## Table of crystals that contain potassium with mean nearest-neighbour distance and band gap

Below are 10 crystals that contain potassium. The columns give their mean nearest-neighbour distance and band gap. These values come from PBE calculations in VASP 6.6.1. Unlike the other values, the mean atomic mass is not computed. It comes from the formula alone.

```
crystal             structure  mean nearest-neighbour distance (Å)  mean atomic mass (u)  band gap (eV)
KHgSb                   P-6m2                                3.178                120.48           0.00
RbKSeBr6               P4/nmm                                2.866                 75.88           1.71
KOs2S6                  Fd-3m                                2.472                 67.99           0.00
K3Cu3As2                 R-3m                                2.790                 57.22           1.31
KTaSO2                 P4/mmm                                2.282                 56.82           0.81
K2TaNbS6               P4/mmm                                2.632                 54.44           0.00
KNaCu2Mo2N4             P-42m                                2.186                 43.71           0.00
KCuO                   P4/mmm                                2.161                 39.55           0.46
RbK3SeO4                  R3m                                2.193                 38.41           1.67
KNbH3        cubic perovskite                                2.157                 27.01           0.00
```

A similar mean nearest-neighbour distance does not mean a similar band gap. KCuO and RbK3SeO4 show this. Their mean nearest-neighbour distances are 2.161 Å and 2.193 Å, their band gaps 0.46 eV and 1.67 eV. There is no clear trend of the band gap with the mean nearest-neighbour distance in this table. Measured band gaps are usually larger than those from PBE.